Crystals that contain ruthenium: minimum optical phonon frequency, shear modulus and longitudinal speed of sound from calculations

Let's start with the table. It holds the minimum optical phonon frequency, shear modulus and longitudinal speed of sound of 11 crystals that contain ruthenium, all computed with PET-OMat-S in UPET 0.3.1.

| crystal | min. optical phonon at Γ (cm⁻¹) | shear modulus (GPa) | longitudinal speed of sound (km/s) |
|---|---|---|---|
| Nb4Co4NiRu (P4/mmm) | 56.7 | 51 | 5.346 |
| TiAlRu6 (Pmm2) | 89.6 | 53 | 5.377 |
| Ru4SiSn3 (R3) | 92.0 | 56 | 4.767 |
| Ru4Si3Ge (R3) | 135.9 | 83 | 5.903 |
| Al3PtRhRu (P4mm) | 87.9 | 92 | 5.720 |
| Al4RhRu3 (Im-3m) | 107.4 | 100 | 6.446 |
| NiCuRu2 (R-3m) | 84.7 | 104 | 5.814 |
| Al4CoNiRu2 (R-3m) | 139.7 | 108 | 6.850 |
| NiPdPtRu3 (Pmm2) | 98.6 | 120 | 5.526 |
| Nb2Ru9Mo (P4/mmm) | 90.0 | 122 | 6.148 |
| CoRhRu2 (Pmm2) | 120.0 | 131 | 5.942 |

The longitudinal speed of sound spans from 4.767 km/s for Ru4SiSn3 up to 6.850 km/s for Al4CoNiRu2. If you sort by shear modulus, the longitudinal speed of sound tends to climb along with it. It is a tendency, not a strict rule. NiPdPtRu3 and Ru4Si3Ge go against the trend. NiPdPtRu3 has the higher shear modulus of the two (120 GPa versus 83 GPa), but its longitudinal speed of sound of 5.526 km/s is lower than the 5.903 km/s we get for Ru4Si3Ge.